Crystals that contain zirconium: minimum direct gaps

For 11 crystals that contain zirconium, I give the minimum direct gaps below. These are calculated values, obtained with PBE as implemented in GPAW. The mean atomic mass is not a calculated result. It follows directly from the formula.

| crystal | mean atomic mass (u) | minimum direct gap (eV) |
|---|---|---|
| KScZr2O6 (Pmm2) | 36.2 | 3.90 |
| BaCaZrSnO6 (F-43m) | 48.3 | 3.88 |
| SrZrO3 (Cm) | 45.4 | 3.69 |
| RbLaZr2O6 (Amm2) | 50.3 | 3.53 |
| KZr2BiO6 (Pmm2) | 52.7 | 3.35 |
| Zr2HfPb3O9 (Amm2) | 75.1 | 2.87 |
| ZrHf2TiO8 (Cm) | 52.0 | 2.18 |
| Mg2ZrTiS6 (R3) | 38.0 | 1.38 |
| Zr5SiN8 (F-43m) | 42.6 | 0.95 |
| ZrFeO3 (R3c) | 39.0 | 0.32 |
| ZrSeS (R3m) | 67.4 | 0.17 |

I find the largest minimum direct gap for KScZr2O6 (3.90 eV) and the smallest for ZrSeS (0.17 eV). In this table, the mean atomic mass and the minimum direct gap show no clear relation. Averaged over the 8 crystals that contain oxygen, the minimum direct gap is 2.96 eV, against 0.83 eV for the rest.